## Crystals of three elements: formation energy, volume per atom and density

We ran PET-OMAD-S+D3(BJ) calculations in UPET on 7 crystals of three elements, and what you see in the table are the resulting formation energy, volume per atom and density. Keep in mind that the mean atomic mass comes from the formula, not from the calculations.

\begin{tabular}{lrrrr}
\hline
crystal & formation energy (eV/atom) & volume per atom (Å³) & density (g/cm³) & mean atomic mass (u) \\
\hline
Sc3AlN4 (C2/m) & -1.9792 & 10.217 & 4.4 & 27.2 \\
Al5InN6 (R32) & -1.1563 & 10.439 & 4.4 & 27.8 \\
GaAlN2 (Cm) & -1.1166 & 10.734 & 4.8 & 31.2 \\
Al2InN3 (R3) & -0.9905 & 11.818 & 4.9 & 35.1 \\
ZnSiS3 (Cc) & -0.7635 & 19.254 & 3.3 & 37.9 \\
AlB3As4 (P-43m) & 0.1000 & 15.506 & 4.8 & 44.9 \\
KAuCl4 (I4/mcm) & -0.9863 & 26.508 & 3.9 & 63.0 \\
\hline
\end{tabular}

For volume per atom, the two ends are KAuCl4 at 26.508 Å³ and Sc3AlN4 at 10.217 Å³. If you sort by volume per atom, you'll see that the mean atomic mass mostly goes up along with it, so a larger volume per atom tends to come with a higher mean atomic mass. Against the trend, ZnSiS3 has a larger volume per atom than AlB3As4, 19.254 Å³ against 15.506 Å³, and a mean atomic mass that is lower, 37.9 u against 44.9 u. The 4 crystals that contain nitrogen have a mean volume per atom of 10.802 Å³, and the rest have one of 20.423 Å³.